For 8 point defects in crystals that contain germanium I calculated the maximum atomic spin moment and gap between filled and empty levels with LDA in CP2K. The results are in the table that follows. Structural relaxation was done separately, with PBEsol, before the calculations reported here.

```
crystal   crystal structure                                      defect  max. spin moment of an atom (μB)  gap between filled and empty levels (eV)
Si3Ge3N8                P-6  N vacancy (next to 3 Si), cell of 27 atoms                             0.243                                      0.00
Si5GeN8                 I-4                   C-doped, cell of 28 atoms                             0.685                                      0.67
MgGeN2               Pna2_1   N vacancy (site 2 of 2), cell of 31 atoms                             0.305                                      0.14
Ge3N4                P6_3/m                   C-doped, cell of 28 atoms                             0.783                                      0.41
KAlGeO4                P31c                  Bi-doped, cell of 42 atoms                             0.246                                      0.46
SiGeO4               C222_1                  Sb-doped, cell of 24 atoms                             0.459                                      0.46
SiGeN2O                P2_1                  Ga-doped, cell of 30 atoms                             0.217                                      0.04
SiGe4                  C2/m  Ge vacancy (site 1 of 4), cell of 29 atoms                             0.000                                      0.00
```

I see a tendency for the maximum atomic spin moment to follow the gap between filled and empty levels: where the gap between filled and empty levels is larger, the maximum atomic spin moment is mostly larger too. I find that Bi-doped KAlGeO4 and C-doped Ge3N4 break the tendency. Bi-doped KAlGeO4 has the larger gap between filled and empty levels (0.46 eV to 0.41 eV), while its maximum atomic spin moment, 0.246 μB, is smaller than that of C-doped Ge3N4, 0.783 μB.